Computed elastic constant C44 and elastic constant C13 for crystals that contain lead

Listed below are 14 crystals that contain lead together with their elastic constant C44 and elastic constant C13. These quantities were computed at the PET-OMAD-S level, and UPET was used for all calculations.

| crystal | structure | C44 (GPa) | C13 (GPa) |
|---|---|---|---|
| Li2PbAsP | P4mm | 6.2 | 27.8 |
| Li4CdPdPb2 | R3m | 14.1 | 21.4 |
| SiSnPb2 | P3m1 | 14.9 | 21.6 |
| ZnPb2Te2S | P-3m1 | 25.6 | 36.5 |
| Si3Ge4Pb | P3m1 | 26.9 | 32.2 |
| BaPb3Se2S2 | R-3m | 40.3 | 38.4 |
| Ni3Pb2O2 | R-3m | 41.3 | 39.3 |
| SnPbSe2 | R-3m | 42.0 | 39.7 |
| SnPb2Te2S | P-3m1 | 43.1 | 39.6 |
| SnPbSeS | R3m | 44.8 | 44.0 |
| GePb2Se3 | P-3m1 | 45.0 | 44.2 |
| SnPb2SeS2 | P-3m1 | 46.0 | 44.9 |
| Ge4PbC3 | P3m1 | 50.0 | 46.4 |
| Y6AlPbC2 | P4/mmm | 62.7 | 27.8 |

Crystals with a higher elastic constant C13 tend to have a higher elastic constant C44 as well. A deviation is observed for SnPbSe2 compared with Y6AlPbC2. Its elastic constant C13 is higher (39.7 GPa against 27.8 GPa), but its elastic constant C44 (42.0 GPa) is lower than that of Y6AlPbC2 (62.7 GPa). Of all entries, Y6AlPbC2 shows the highest elastic constant C44 (62.7 GPa) and Li2PbAsP the lowest (6.2 GPa).